Using VASP and LDA, we obtained the density and mean nearest-neighbour distance of 7 crystals that contain tantalum, listed in the table that follows. The mean atomic mass in the table is not a calculated quantity. It follows directly from the chemical formula.

```
crystal	structure	density (g/cm³)	mean atomic mass (u)	mean nearest-neighbour distance (Å)
TiTaSi4	F222	6.8	57	2.519
NaTaS3	cubic perovskite	4.6	60	2.576
TaVN2	P4/mmm	11.4	65	2.110
TaCu2BrN2	P-6m2	9.2	69	2.109
TaCrN	P4/nmm	12.8	82	2.063
TaMoSe2S2	P3m1	7.3	83	2.470
Ta2PC	P4/mmm	12.7	101	2.365
```

On the whole, the density falls as the mean nearest-neighbour distance rises. The trend does not hold for Ta2PC and TaCu2BrN2. Although the mean nearest-neighbour distance of Ta2PC is larger (2.365 Å versus 2.109 Å), its density (12.7 g/cm³) is higher than that of TaCu2BrN2 (9.2 g/cm³). The mean nearest-neighbour distance ranges from 2.063 Å for TaCrN to 2.576 Å for NaTaS3.